This table lists the effective hole mass and band gap of 11 crystals of three elements. The values were calculated with RPBE in VASP. These calculations start from structures that had already been relaxed with PBEsol. The mean atomic mass is not a calculated result. It follows directly from the chemical formula.

```
crystal	structure	hole mass (mₑ)	mean atomic mass (u)	band gap (eV)
Zn2HgSe3	Imm2	0.1	94.71	0.543
Ga2BP3	Imm2	0.2	40.53	0.821
HfSi3C4	P3m1	0.4	38.85	0.970
Tl3AsS3	R3m	0.4	112.03	0.860
CdPbSe2	R-3m	0.4	119.39	0.409
Sc5GaN6	C2/m	0.4	31.55	0.361
Y2Ge2Te5	P-3m1	0.5	106.79	0.936
Sc3In2N5	Immm	0.5	43.45	1.066
LiAgCl2	P4/mmm	0.7	46.43	1.507
SiSnSe4	C2	1.0	77.11	1.111
Sn2Sb2O7	Fd-3m	2.7	53.90	2.135
```

The columns for effective hole mass and band gap show a trend. The band gap mostly increases as the effective hole mass increases. Comparing Sc5GaN6 and Ga2BP3 shows an exception. The effective hole mass is larger for Sc5GaN6 (0.4 mₑ) than for Ga2BP3 (0.2 mₑ). The band gap, however, is smaller for Sc5GaN6 (0.361 eV) than for Ga2BP3 (0.821 eV). The effective hole mass ranges from 0.1 mₑ for Zn2HgSe3 to 2.7 mₑ for Sn2Sb2O7.

We should note a known trend. RPBE usually gives band gaps that are smaller than measured.